### Table of longitudinal speed of sound, formation energy, band gap and elastic constant C13 for crystals of space group I-4

The table holds calculated longitudinal speed of sound, formation energy, band gap and elastic constant C13. It covers 10 crystals of space group I-4. The calculations used r2SCAN in GPAW.

| crystal | longitudinal speed of sound (km/s) | formation energy (eV/atom) | band gap (eV) | C13 (GPa) |
|---|---|---|---|---|
| In4SeC2S | 4.845 | 0.00 | 0.809 | 68 |
| Be2SiGeAs4 | 6.020 | -0.28 | 0.879 | 51 |
| ZnBeGeSnP4 | 6.182 | -0.28 | 1.232 | 57 |
| Be2GeSnP4 | 6.724 | -0.31 | 1.188 | 54 |
| Be2SiGeP4 | 8.102 | -0.40 | 1.095 | 59 |
| AlCuHg2Se4 | 3.618 | -0.52 | 0.159 | 51 |
| AlCdCuHgSe4 | 3.853 | -0.64 | 0.458 | 52 |
| Al4SeC2S | 8.134 | -0.67 | 1.887 | 87 |
| In2CdSe4 | 3.106 | -0.74 | 1.442 | 25 |
| In2CdS4 | 3.559 | -0.80 | 1.990 | 27 |

The longitudinal speed of sound ranges from 3.106 km/s for In2CdSe4 to 8.134 km/s for Al4SeC2S. The elastic constant C13 and the longitudinal speed of sound tend to rise together. A higher elastic constant C13 usually comes with a higher longitudinal speed of sound. An exception: In4SeC2S has a higher elastic constant C13 than Be2GeSnP4 (68 GPa against 54 GPa). Its longitudinal speed of sound is lower all the same (4.845 km/s against 6.724 km/s). The elastic constant C13 is almost equal for Be2SiGeAs4 (51 GPa) and AlCdCuHgSe4 (52 GPa). The longitudinal speed of sound is not: 6.020 km/s against 3.853 km/s. Of the crystals listed, 3 contain cadmium. Mean longitudinal speed of sound: 3.506 km/s. Mean for the remainder: 6.232 km/s.